Table of band gaps for a set of crystals with the zinc-blende structure

Calculations with MS2 in VASP have now been completed for 12 crystals with the zinc-blende structure, and the table presents the resulting band gaps. All calculations start from structures that had previously been relaxed with PBEsol. The mean atomic mass is included for reference. It is obtained from the formula and does not depend on the calculations.

```
crystal  mean atomic mass (u)  band gap (eV)
CdSe                       96            1.0
SiSn                       73            0.9
HfC                        95            0.4
HgSe                      140            0.0
BN                         12            4.9
TaC                        96            0.0
CrSb                       87            0.0
AlAs                       51            1.8
MnAs                       65            0.0
CdS                        72            1.5
SiC                        20            1.7
SiGe                       50            0.9
```

On the whole, mean atomic mass and band gap move in opposite directions across the table, although individual crystals depart from this. One departure from the trend concerns CdSe and MnAs. With a mean atomic mass of 96 u, CdSe lies above MnAs at 65 u, but its band gap, 1.0 eV, is larger than that of MnAs, 0.0 eV.